## Crystals that contain selenium, effective hole mass, band gap and effective electron mass

Calculated effective hole mass, band gap and effective electron mass for 9 crystals that contain selenium (PBEsol, CP2K). These calculations use geometries relaxed earlier with PBE+D3(BJ).

```
crystal    structure  hole mass (mₑ)  band gap (eV)  electron mass (mₑ)
Sn5Se2S8       P-3m1            0.43            0.7                 0.3
HfSnSe2S2       P3m1            0.36            0.6                 0.5
W3MoSe8        P-6m2            0.86            0.8                 0.5
WSeS             R3m            0.68            0.8                 0.5
MoTeSe           R3m            0.96            0.5                 0.5
WSeS           P-3m1            0.72            0.7                 0.5
Hf5Se2S8       P-3m1            0.31            0.4                 0.5
WMoSe2S2       P-6m2            0.72            0.6                 0.6
Y4TeSeO4        C2/m            0.40            1.3                 2.5
```

Range of effective hole mass: from 0.31 mₑ for Hf5Se2S8 up to 0.96 mₑ for MoTeSe. In this table the effective hole mass and the band gap show no clear relation. Measured band gaps are usually larger than those from PBEsol.